Crystals that contain zirconium: maximum zone-centre phonon frequency without LO shift and mean nearest-neighbour distance

Calculated values of maximum zone-centre phonon frequency without LO shift and mean nearest-neighbour distance are given for 7 crystals that contain zirconium. The calculations used rev-vdW-DF2 in Quantum ESPRESSO 7.5.

```
crystal,"max. phonon at Γ, no LO shift (cm⁻¹)",mean nearest-neighbour distance (Å)
ZrO2 (fluorite),562,2.2071
ZrS2 (CdI2 type),319,2.5661
ZrMoSe4 (P-6m2),319,2.6235
ZrS2 (fluorite),265,2.7003
ZrSe2 (CdI2 type),243,2.6954
ZrTe2 (CdI2 type),215,2.9045
ZrSe2 (fluorite),156,2.8427
```

The maximum zone-centre phonon frequency without LO shift and the mean nearest-neighbour distance broadly run in opposite directions: crystals with a higher maximum zone-centre phonon frequency without LO shift generally have a smaller mean nearest-neighbour distance. ZrS2 (fluorite) and ZrSe2 (CdI2 type) run against this: ZrS2 (fluorite) has the higher maximum zone-centre phonon frequency without LO shift (265 cm⁻¹ against 243 cm⁻¹), yet its mean nearest-neighbour distance is larger, 2.7003 Å against 2.6954 Å. Of all the entries, ZrO2 has the highest maximum zone-centre phonon frequency without LO shift, at 562 cm⁻¹. The lowest maximum zone-centre phonon frequency without LO shift, 156 cm⁻¹, is found for ZrSe2 (fluorite).